### Tabulated maximum shift of a host atom and defect formation energy of point defects in crystals that contain silicon

The table below lists the maximum shift of a host atom and defect formation energy of 12 point defects in crystals that contain silicon, calculated with PBE in Quantum ESPRESSO 7.5.

\begin{tabular}{lrrrr}
\hline
crystal & crystal structure & defect & max. shift of a host atom (Å) & defect formation energy (eV) \\
\hline
W2MoSi6 & C222 & H interstitial, cell of 37 atoms & 0.16 & 2.1 \\
Si2Ge3Pb & P3m1 & Ge-on-Pb antisite, cell of 24 atoms & 0.23 & -0.8 \\
CdSiN2 & R3m & Cd vacancy, cell of 27 atoms & 0.22 & 1.5 \\
ZrPtSi & Pnma & Pt vacancy, cell of 23 atoms & 0.11 & 3.1 \\
SiC & P6\_3mc & O interstitial, +4.5\% biaxial strain in the (0001) plane, cell of 33 atoms & 0.41 & 0.4 \\
TiSiO4 & P2 & O vacancy (site 4 of 6), cell of 35 atoms & 0.37 & 5.3 \\
Si5GeN8 & Pm & Ge-on-N antisite (site 6 of 8), cell of 28 atoms & 0.29 & 7.6 \\
HfSiGe2O8 & P2 & O vacancy (next to 1 Ge, 1 Hf and 1 Si), cell of 23 atoms & 0.21 & 5.1 \\
ZrSiC2 & Pmc2\_1 & C vacancy (4-fold site), cell of 31 atoms & 0.14 & 1.0 \\
Si2Ge3C3 & P3m1 & Si vacancy (site 2 of 2), cell of 31 atoms & 0.44 & -0.1 \\
TiSi3O8 & C2/m & O vacancy (site 3 of 3), cell of 35 atoms & 0.18 & 5.9 \\
CoSi & P2\_13 & B interstitial, cell of 33 atoms & 0.30 & 3.1 \\
\hline
\end{tabular}

Of all entries, the Si vacancy in Si2Ge3C3 shows the largest maximum shift of a host atom and the Pt vacancy in ZrPtSi the smallest, with values of 0.44 Å and 0.11 Å. The values in the table reveal no clear connection between defect formation energy and maximum shift of a host atom. Splitting the table by whether the crystals contain carbon gives a mean maximum shift of a host atom of 0.33 Å for those 3 and 0.23 Å for the rest. Only neutral defects are considered, and their energies assume atoms exchanged with the pure elements.